Calculated values of gap between filled and empty levels, maximum atomic spin moment and defect formation energy for point defects in crystals that contain fluorine

The table below lists the gap between filled and empty levels, maximum atomic spin moment and defect formation energy of 13 point defects in crystals that contain fluorine, which I calculated with r2SCAN in VASP 6.6.1.

```
crystal     crystal structure                                      defect  gap between filled and empty levels (eV)  max. spin moment of an atom (μB)  defect formation energy (eV)
LaOF                     R-3m                La vacancy, cell of 23 atoms                                      0.78                             0.654                        14.681
Mg3CdF8                  P2/m  Mg vacancy (site 2 of 2), cell of 23 atoms                                      0.00                             0.423                        14.029
AlF3                ReO3 type                Al vacancy, cell of 31 atoms                                      0.21                             0.411                        19.730
KBe2BO3F2                 R32                Be vacancy, cell of 35 atoms                                      0.03                             0.378                        10.883
BaSr3F8                 Pm-3m            H interstitial, cell of 25 atoms                                      3.87                             0.375                         2.300
Sc3C2F                  P-3m1  Sc vacancy (6-fold site), cell of 23 atoms                                      0.00                             0.354                         8.873
RbBe2BO3F2                R32                Be vacancy, cell of 35 atoms                                      0.07                             0.347                        10.924
PbF2                     Pnma   F vacancy (3-fold site), cell of 23 atoms                                      0.57                             0.185                         1.420
ZnF2                     Pbcn                 F vacancy, cell of 23 atoms                                      0.00                             0.154                         5.777
RbZnF3       cubic perovskite                Zn vacancy, cell of 34 atoms                                      0.00                             0.108                         7.712
K2PO3F                   Pnma   K vacancy (7-fold site), cell of 27 atoms                                      0.00                             0.096                         5.553
Cs2SiF6                 Fm-3m                Cs vacancy, cell of 35 atoms                                      0.00                             0.047                         7.865
Rb3KH2F2               I4/mmm                 H vacancy, cell of 31 atoms                                      1.05                             0.021                         1.141
```

Looking at the maximum atomic spin moments and defect formation energies together, a larger maximum atomic spin moment is mostly accompanied by a higher defect formation energy. For the H interstitial in BaSr3F8 and the Cs vacancy in Cs2SiF6, the trend is reversed: the H interstitial in BaSr3F8 has the larger maximum atomic spin moment of the two (0.375 μB and 0.047 μB), but the defect formation energy of the H interstitial in BaSr3F8 (2.300 eV) is lower than that of the Cs vacancy in Cs2SiF6 (7.865 eV).